This table collects 13 crystals that contain silicon. Their density and volume per atom were calculated with GPAW at the WC level.

| crystal | density (g/cm³) | volume per atom (Å³) |
|---|---|---|
| Cu7Si (Fm-3m) | 8.5 | 11.59 |
| ZrCo6Si4Ge2 (P3m1) | 7.4 | 12.18 |
| Ta2CrSi6 (C222) | 7.9 | 13.65 |
| Nb2CrSi6 (C222) | 5.5 | 13.65 |
| TiSi2 (Fddd) | 4.1 | 13.91 |
| NbRhSi (half-Heusler) | 7.4 | 16.76 |
| SiS2 (rutile) | 3.0 | 17.26 |
| SiGe (P3m1) | 3.9 | 21.44 |
| Mg8SiGe3 (Pm-3m) | 2.8 | 21.45 |
| Si7Pb (Amm2) | 3.8 | 22.03 |
| Si3Sn (P3m1) | 3.6 | 23.28 |
| ZrSiO4 (F-43m) | 2.2 | 23.36 |
| BaSi2 (P4_132) | 4.3 | 24.94 |

Of all entries, Cu7Si has the smallest volume per atom and BaSi2 the largest, at 11.59 Å³ and 24.94 Å³ respectively. Crystals with a larger volume per atom tend to have a lower density, though not in every case. One exception is BaSi2. Its volume per atom is larger than that of SiS2 (24.94 Å³ against 17.26 Å³), yet its density is higher (4.3 g/cm³ against 3.0 g/cm³). Why is BaSi2 denser than SiS2 despite its larger volume per atom? Its atoms are heavier on average (64.5 u against 30.7 u), and that outweighs the extra volume.